We list 9 point defects in crystals that contain tellurium in the table below. Each row shows the substitution energy, distance to the site's neighbours and change in volume per atom of one crystal. These values were computed with PBE+D3(BJ) in CP2K 2026.2.

<table>
<tr><th>crystal</th><th>crystal structure</th><th>defect</th><th>substitution energy (eV)</th><th>mean distance to neighbours (Å)</th><th>change in volume (%)</th></tr>
<tr><td>ZnCd2HgTe4</td><td>I-4</td><td>Bi-doped, cell of 32 atoms</td><td>1.51</td><td>3.06</td><td>2.400</td></tr>
<tr><td>Cd4TeSe2S</td><td>P3m1</td><td>In-doped, cell of 32 atoms</td><td>0.73</td><td>2.66</td><td>1.161</td></tr>
<tr><td>AlCuTe2</td><td>I-42d</td><td>Cd-doped, cell of 32 atoms</td><td>0.51</td><td>2.79</td><td>1.057</td></tr>
<tr><td>Hg2TeS</td><td>P3m1</td><td>Ag-doped, cell of 36 atoms</td><td>0.38</td><td>2.67</td><td>-1.136</td></tr>
<tr><td>In2BiSbTe6</td><td>Cm</td><td>Pb-doped, cell of 30 atoms</td><td>0.33</td><td>3.15</td><td>0.423</td></tr>
<tr><td>Te</td><td>P3_121</td><td>As-doped, cell of 27 atoms</td><td>0.19</td><td>2.75</td><td>-1.760</td></tr>
<tr><td>Cd2TeSe</td><td>P3m1</td><td>S-doped, cell of 36 atoms</td><td>-0.18</td><td>2.60</td><td>-0.685</td></tr>
<tr><td>Sb4Te5Se</td><td>R-3m</td><td>Pb-doped, cell of 30 atoms</td><td>-0.20</td><td>3.11</td><td>0.307</td></tr>
<tr><td>Zn2HgTe2Se</td><td>I-4m2</td><td>Li-doped, cell of 30 atoms</td><td>-1.02</td><td>2.64</td><td>-2.048</td></tr>
</table>

Crystals with a higher substitution energy mostly have a larger change in volume per atom as well. Ag-doped Hg2TeS and Pb-doped Sb4Te5Se form an exception. Ag-doped Hg2TeS has the higher substitution energy of the two, with 0.38 eV against -0.20 eV. Its change in volume per atom, however, is smaller, with -1.136 % against 0.307 %.

Every defect is neutral. The pure elements serve as the source and sink of the exchanged atoms.